The table below gives calculated mean nearest-neighbour distance, density and band gap for 12 crystals that contain potassium, obtained with PBE as implemented in the unnamed plane-wave code.

```json
[
  {"crystal": "K2AlAgCl6 (Fm-3m)", "mean nearest-neighbour distance (Å)": 2.64, "density (g/cm³)": 2.706, "band gap (eV)": 2.2},
  {"crystal": "K2TiAs2 (Ibam)", "mean nearest-neighbour distance (Å)": 2.85, "density (g/cm³)": 2.851, "band gap (eV)": 0.3},
  {"crystal": "KLaTa2O6 (P4/mmm)", "mean nearest-neighbour distance (Å)": 2.18, "density (g/cm³)": 7.921, "band gap (eV)": 0.0},
  {"crystal": "K2SnBr6 (P4/mnc)", "mean nearest-neighbour distance (Å)": 2.84, "density (g/cm³)": 3.511, "band gap (eV)": 1.6},
  {"crystal": "KLaHf2O6 (Imm2)", "mean nearest-neighbour distance (Å)": 2.17, "density (g/cm³)": 7.488, "band gap (eV)": 4.0},
  {"crystal": "KLaV2O6 (P4/mmm)", "mean nearest-neighbour distance (Å)": 2.07, "density (g/cm³)": 5.397, "band gap (eV)": 0.0},
  {"crystal": "KCa2OsO6 (Fm-3m)", "mean nearest-neighbour distance (Å)": 2.15, "density (g/cm³)": 4.435, "band gap (eV)": 0.0},
  {"crystal": "KLaZrTiO6 (P2/m)", "mean nearest-neighbour distance (Å)": 2.13, "density (g/cm³)": 5.171, "band gap (eV)": 2.1},
  {"crystal": "K2GeAs2 (Ibam)", "mean nearest-neighbour distance (Å)": 2.87, "density (g/cm³)": 3.128, "band gap (eV)": 0.8},
  {"crystal": "K2LaScNb4O12 (I4/mmm)", "mean nearest-neighbour distance (Å)": 2.17, "density (g/cm³)": 5.237, "band gap (eV)": 0.0},
  {"crystal": "KCrO2 (C2/m)", "mean nearest-neighbour distance (Å)": 2.20, "density (g/cm³)": 4.172, "band gap (eV)": 1.6},
  {"crystal": "KNaAu2S2 (Amm2)", "mean nearest-neighbour distance (Å)": 2.57, "density (g/cm³)": 5.169, "band gap (eV)": 1.9}
]
```

At 7.921 g/cm³, the density of KLaTa2O6 is the highest in the table, whereas that of K2AlAgCl6, at 2.706 g/cm³, is the lowest. Crystals with a higher density generally have a smaller mean nearest-neighbour distance, although the pattern is not without exceptions. One counter-example is KLaTa2O6, whose density of 7.921 g/cm³ is higher than the 5.171 g/cm³ of KLaZrTiO6. Even so, its mean nearest-neighbour distance is larger, at 2.18 Å compared with 2.13 Å. Splitting the table, the 5 crystals that contain lanthanum average 6.243 g/cm³ in density, and the remainder 3.710 g/cm³.